### Crystals of space group P4/mbm, calculated band gap and elastic constant C13

Below are band gap and elastic constant C13 of 7 crystals of space group P4/mbm. All values were calculated in the unnamed code with PBE.

| crystal | band gap (eV) | C13 (GPa) |
|---|---|---|
| LiRh2Si2 | 0.0 | 95 |
| HfPbO3 | 2.2 | 103 |
| MgHfO3 | 2.0 | 82 |
| SrHfO3 | 3.7 | 89 |
| LiY2Si2 | 0.0 | 55 |
| Ca3Mg2 | 0.0 | 21 |
| Rb2ClF | 4.4 | 3 |

The mean band gap is 2.6 eV among the 3 crystals that contain oxygen and 1.1 eV among the others. No clear link between band gap and elastic constant C13 appears in these data.